Below are the entropy at 298 K, elastic constant C44 and basal-plane thermal expansion coefficient at 300 K of 9 crystals of space group P-6m2. They come from PET-OMAD-S calculations in UPET.

```
crystal  entropy at 298 K (J/(K·mol of atoms))  C44 (GPa)  basal-plane thermal expansion coefficient at 300 K (×10⁻⁶/K)
ZrHfN2                                   19.68      140.3                                                             6
Ta2VN3                                   16.27      193.6                                                             5
NiIrRu2                                  29.78      114.7                                                             6
NiRh3                                    30.59       83.7                                                            10
NiRu2Mo                                  31.32       95.3                                                             8
NiRu3                                    28.03      117.3                                                             6
LaScO3                                   23.11       27.4                                                            14
SiC                                       9.99       81.2                                                             3
TiWN2                                    15.21      192.1                                                             5
```

The entropy at 298 K largely follows the basal-plane thermal expansion coefficient at 300 K. Crystals with a larger basal-plane thermal expansion coefficient at 300 K mostly show a higher entropy at 298 K. LaScO3 and NiIrRu2 go against this trend. The basal-plane thermal expansion coefficient at 300 K of LaScO3 is larger (14 ×10⁻⁶/K against 6 ×10⁻⁶/K). Yet its entropy at 298 K is lower: 23.11 J/(K·mol of atoms) against 29.78 J/(K·mol of atoms). The mean entropy at 298 K is 29.93 J/(K·mol of atoms) among the 4 crystals that contain nickel and 16.85 J/(K·mol of atoms) among the remaining ones. The entropy at 298 K ranges from 9.99 J/(K·mol of atoms) for SiC to 31.32 J/(K·mol of atoms) for NiRu2Mo.